Calculated with PBEsol in VASP, the electron affinity and maximum atomic spin moment of 15 single layers that contain chlorine are collected in the table below.

```
crystal     electron affinity (eV)  max. spin moment of an atom (μB)
Mn2NiPtCl8                   5.797                               4.4
MnPbI2Cl2                    4.065                               4.4
TiMnCl6                      5.588                               4.3
MoCl3                        4.818                               0.8
CoNi2Cl6                     5.973                               2.5
TiCrBr2Cl4                   5.007                               3.0
NiHgCl4                      5.572                               1.4
CrCoCl6                      5.358                               2.8
MgNiCl4                      5.584                               1.4
TiCrBr5Cl                    4.921                               3.0
CdNi2Cl6                     5.463                               1.4
CuCl2                        6.347                               0.5
ScFeCl6                      6.627                               3.8
TiCrCl6                      5.066                               3.0
MnNi2Cl6                     5.495                               4.4
```

The electron affinity ranges from 4.065 eV for MnPbI2Cl2 to 6.627 eV for ScFeCl6. The maximum atomic spin moment and the electron affinity vary here without an evident connection.